### Computed density, formation energy, Fermi velocity and mean nearest-neighbour distance of crystals of two elements

For 9 crystals of two elements, the table gives the density, formation energy, Fermi velocity and mean nearest-neighbour distance that SIESTA 5.4.2 yields at the PW91 level. Volumes from PW91 tend to come out slightly larger than measured ones, which makes the densities slightly too low.

```
crystal   structure  density (g/cm³)  formation energy (eV/atom)  mean Fermi velocity (×10⁵ m/s)  mean nearest-neighbour distance (Å)
Mn3Si    Cu3Au type             6.88                       −0.21                            1.89                                2.543
SnC       rock salt             7.47                        1.32                            6.75                                2.440
LaAg      CsCl type             7.51                       −0.20                            4.57                                3.285
CoAs      NiAs type             7.92                       −0.14                            4.20                                2.424
NbRu           R-3m            10.00                        0.04                            4.11                                2.784
Hf2V          P-6m2            11.57                        0.21                            2.65                                2.827
CuPt           R-3m            15.29                       −0.16                            7.59                                2.678
IrMo           Pmma            15.97                       −0.34                            5.61                                2.727
NbW3           Cmmm            16.11                       −0.05                            7.34                                2.754
```

The formation energy reaches its maximum for SnC (1.32 eV/atom) and its minimum for IrMo (−0.34 eV/atom). In this table, the density and the formation energy show no clear relation. Despite a similar density, 7.47 g/cm³ for SnC and 7.51 g/cm³ for LaAg, the two differ clearly in the formation energy: 1.32 eV/atom against −0.20 eV/atom.